**Electron affinity, ionisation energy and minimum direct gap for a set of films with (11-20) faces that contain germanium**

This table collects electron affinity, ionisation energy and minimum direct gap for 9 films with (11-20) faces that contain germanium, each calculated with r2SCAN in GPAW.

\begin{tabular}{lrrrrr}
\hline
crystal & crystal structure & film & electron affinity (eV) & ionisation energy (eV) & minimum direct gap (eV) \\
\hline
CuGeAsSe(11-20) & R3m & 7.9 Å & 4.77 & 5.17 & 0.622 \\
Si3Ge2C(11-20) & P3m1 & 3.6 Å & 4.36 & 5.15 & 0.893 \\
CaGaGeH(11-20) & P3m1 & 8.3 Å & 3.49 & 4.29 & 0.943 \\
Ge2SnTe2Se(11-20) & P3m1 & 6.3 Å & 4.26 & 5.08 & 1.015 \\
Si2GeSnC2(11-20) & P3m1 & 3.5 Å & 4.08 & 5.22 & 1.161 \\
AlGeP(11-20) & P3m1 & 3.9 Å & 4.16 & 5.46 & 1.348 \\
GeSnSeS(11-20) & R3m & 4.0 Å & 3.68 & 5.04 & 1.744 \\
SiGe(11-20) & P-6m2 & 9.8 Å, H-capped & 3.23 & 4.73 & 2.084 \\
Ge(11-20) & P6\_3/mmc & 6.0 Å, H-capped & 2.86 & 5.12 & 2.630 \\
\hline
\end{tabular}

At the top of the range in minimum direct gap stands Ge(11-20) with 2.630 eV. At the bottom stands CuGeAsSe(11-20) with 0.622 eV. On the whole, electron affinity runs against minimum direct gap: where the minimum direct gap is larger, the electron affinity tends to be smaller. Compare AlGeP(11-20) with CaGaGeH(11-20). AlGeP(11-20) has the larger minimum direct gap, 1.348 eV against 0.943 eV, and still its electron affinity of 4.16 eV is larger than the 3.49 eV of CaGaGeH(11-20).